Films that contain sulfur: ionisation energy, electron affinity and minimum direct gap

Calculations with HSE06@PBE in GPAW gave ionisation energy, electron affinity and minimum direct gap for 14 films that contain sulfur. The results are listed below. These calculations start from structures relaxed with another method, PBE.

```json
[
  {"crystal": "LiNbS2(11-20)", "crystal structure": "P6_3/mmc", "film": "8.4 Å", "ionisation energy (eV)": 4.2, "electron affinity (eV)": 3.661, "minimum direct gap (eV)": 0.5},
  {"crystal": "Rh2S3(0001)", "crystal structure": "–", "film": "8 Å, Rh at the surface", "ionisation energy (eV)": 5.6, "electron affinity (eV)": 4.973, "minimum direct gap (eV)": 1.0},
  {"crystal": "Pb2TeS(110)", "crystal structure": "P4/mmm", "film": "12.6 Å", "ionisation energy (eV)": 4.8, "electron affinity (eV)": 3.791, "minimum direct gap (eV)": 1.0},
  {"crystal": "As2Te2S(010)", "crystal structure": "C2/m", "film": "7.7 Å", "ionisation energy (eV)": 5.5, "electron affinity (eV)": 4.119, "minimum direct gap (eV)": 1.3},
  {"crystal": "Y2Se2S(11-20)", "crystal structure": "P-6m2", "film": "4.4 Å", "ionisation energy (eV)": 5.5, "electron affinity (eV)": 3.461, "minimum direct gap (eV)": 2.0},
  {"crystal": "Al2SeS(100)", "crystal structure": "Pmn2_1", "film": "7.5 Å", "ionisation energy (eV)": 5.7, "electron affinity (eV)": 3.689, "minimum direct gap (eV)": 2.1},
  {"crystal": "MgBe2Pb2S5(100)", "crystal structure": "C2/m", "film": "12.9 Å", "ionisation energy (eV)": 5.8, "electron affinity (eV)": 4.408, "minimum direct gap (eV)": 2.3},
  {"crystal": "Rb2S3(100)", "crystal structure": "Cmc2_1", "film": "11.3 Å", "ionisation energy (eV)": 5.1, "electron affinity (eV)": 2.701, "minimum direct gap (eV)": 2.4},
  {"crystal": "AlGaS3(100)", "crystal structure": "C2/m", "film": "15.1 Å", "ionisation energy (eV)": 6.9, "electron affinity (eV)": 4.340, "minimum direct gap (eV)": 2.7},
  {"crystal": "Zn4SeS3(10-10)", "crystal structure": "–", "film": "13 Å, Se at the surface", "ionisation energy (eV)": 6.3, "electron affinity (eV)": 3.531, "minimum direct gap (eV)": 2.7},
  {"crystal": "Zn3S2O(10-10)", "crystal structure": "–", "film": "10 Å, O at the surface", "ionisation energy (eV)": 6.5, "electron affinity (eV)": 3.799, "minimum direct gap (eV)": 2.7},
  {"crystal": "AlInS3(10-10)", "crystal structure": "R-3", "film": "3.7 Å", "ionisation energy (eV)": 7.1, "electron affinity (eV)": 4.155, "minimum direct gap (eV)": 3.0},
  {"crystal": "CdZnS2(11-20)", "crystal structure": "P3m1", "film": "6.0 Å", "ionisation energy (eV)": 6.9, "electron affinity (eV)": 3.662, "minimum direct gap (eV)": 3.2},
  {"crystal": "MgZn2SeS2(100)", "crystal structure": "I-4m2", "film": "4.0 Å", "ionisation energy (eV)": 6.7, "electron affinity (eV)": 3.007, "minimum direct gap (eV)": 3.7}
]
```

The minimum direct gap is largest for MgZn2SeS2(100) (3.7 eV) and smallest for LiNbS2(11-20) (0.5 eV). Sorted by minimum direct gap, the crystals show a mostly rising ionisation energy. A crystal with a larger minimum direct gap usually has a higher ionisation energy. Rb2S3(100) does not follow this. Its minimum direct gap is larger than that of Rh2S3(0001), 2.4 eV against 1.0 eV. Yet its ionisation energy is lower: 5.1 eV against 5.6 eV. The mean minimum direct gap is 3.1 eV for the 4 crystals that contain zinc. It is 1.8 eV for the rest.